Mean nearest-neighbour distance and interlayer binding energy in a set of sheets that contain gallium

For 7 sheets that contain gallium, the mean nearest-neighbour distance and interlayer binding energy were calculated with PET-OMat-S+D3(BJ), using UPET, and the results are collected in the following table.

```
crystal,form,mean nearest-neighbour distance (Å),binding energy of the two layers (J/m²)
ScGaS3,"parallel, S over a deeper S",2.343,0.434
GaInTeS,"parallel, S over Ga",2.604,0.313
GaInSeS,"turned 180°, Se over In",2.511,0.300
GaTe,"parallel, Te over a hollow",2.564,0.297
Ga2SeS,"parallel, S over Ga",2.413,0.288
GaSe,"turned 180°, Se over Ga",2.464,0.283
GaInS2,"turned 180°, S over a hollow",2.447,0.281
```

The interlayer binding energy is highest for ScGaS3, at 0.434 J/m², and lowest for GaInS2, at 0.281 J/m². For this set, the interlayer binding energy and the mean nearest-neighbour distance appear to be unrelated.